**Computed minimum direct gaps for a set of crystals that contain aluminium**

The table below lists the minimum direct gaps of 10 crystals that contain aluminium, calculated with PBEsol in SIESTA 5.4.2. These calculations were performed on structures relaxed earlier with r2SCAN. The mean atomic mass is not a calculated quantity but follows directly from the chemical formula.

```
crystal	structure	minimum direct gap (eV)	mean atomic mass (u)
AlIn3As3P	P3m1	0.309	78.4
CaAlBiO	P6_3mc	0.736	73.0
AlGa3TlP5	R3m	0.609	59.5
ScAlIn2N4	I-4m2	1.038	44.7
Al5As3P2	I-4m2	1.442	42.2
Al2Ga3InN6	Pm	1.543	38.5
AlInO3	R3c	2.400	38.0
NbAlO4	Pbcn	2.731	30.6
AlGaO3	R3c	3.995	28.9
ScAl3N4	Cm	3.813	22.7
```

As a rule, though not without exceptions, crystals whose mean atomic mass is higher have a smaller minimum direct gap. One departure from the trend involves CaAlBiO and AlGa3TlP5: CaAlBiO has the higher mean atomic mass of the two (73.0 u versus 59.5 u) but the larger minimum direct gap (0.736 eV versus 0.609 eV). Those 3 crystals that contain phosphorus show a mean minimum direct gap of 0.787 eV, whereas the others show 2.322 eV.